The following table covers 9 crystals of space group Pmm2. Their refractive index and minimum direct gap are not measured values but results of r2SCAN calculations that I carried out with the unnamed plane-wave code.

```
crystal     long-wavelength refractive index  minimum direct gap (eV)
Al5GaSb6                               3.300                    1.438
Al5InAs6                               2.952                    1.617
Al5GaAs6                               2.946                    1.782
BaZr2SnO6                              2.215                    3.303
BaZr2PbO6                              2.224                    4.076
ZnCdSeS                                2.451                    1.462
MgCdSeS                                2.204                    2.170
Al5GaP6                                2.764                    1.897
ZrSn2Pb3O9                             2.333                    2.731
```

At 4.076 eV, the minimum direct gap of BaZr2PbO6 is the largest in the set. The smallest minimum direct gap belongs to Al5GaSb6, with 1.438 eV. As a tendency, the refractive index and the minimum direct gap run in opposite directions: the crystals whose refractive index is higher mostly have a minimum direct gap that is smaller. Al5GaAs6 does not fit this tendency: its refractive index is higher than that of ZnCdSeS (2.946 against 2.451), yet its minimum direct gap is larger (1.782 eV against 1.462 eV). The minimum direct gap decreases steadily along Al5GaP6 1.897 eV, Al5GaAs6 1.782 eV, Al5GaSb6 1.438 eV, where only one element changes, descending one group.